# Calculated electron affinity, surface energy, ionisation energy and minimum direct gap of films with (010) faces

Calculations with PBEsol in VASP 6.6.1 provided the electron affinity, surface energy, ionisation energy and minimum direct gap of 6 films with (010) faces, which are summarized in the table below.

| crystal | crystal structure | film | electron affinity (eV) | surface energy (J/m²) | ionisation energy (eV) | minimum direct gap (eV) |
|---|---|---|---|---|---|---|
| Al2GaN3(010) | Imm2 | 18.7 Å | 3.303 | 2.45 | 5.68 | 2.594 |
| MgGeN2(010) | Pna2_1 | 13.2 Å | 3.307 | 1.81 | 5.53 | 2.223 |
| Ba2Bi2Se3O2(010) | C2/m | 8.3 Å | 2.964 | 0.54 | 4.44 | 1.533 |
| AlGa2As2P(010) | Imm2 | 11.9 Å | 4.287 | 0.67 | 5.16 | 1.415 |
| GaAgTeSe(010) | Cc | 8.6 Å | 4.077 | 0.32 | 5.36 | 1.286 |
| GaInAs2(010) | Cm | 10.4 Å | 4.155 | 0.58 | 4.89 | 0.796 |

When the crystals are compared pairwise, the one with the larger minimum direct gap mostly has the higher surface energy too. An exception is found in Ba2Bi2Se3O2(010) and AlGa2As2P(010). The minimum direct gap is 1.533 eV for Ba2Bi2Se3O2(010) and 1.415 eV for AlGa2As2P(010), so Ba2Bi2Se3O2(010) has the larger minimum direct gap, while its surface energy, 0.54 J/m², is lower than that of AlGa2As2P(010), 0.67 J/m². The surface energy ranges from 0.32 J/m² for GaAgTeSe(010) to 2.45 J/m² for Al2GaN3(010).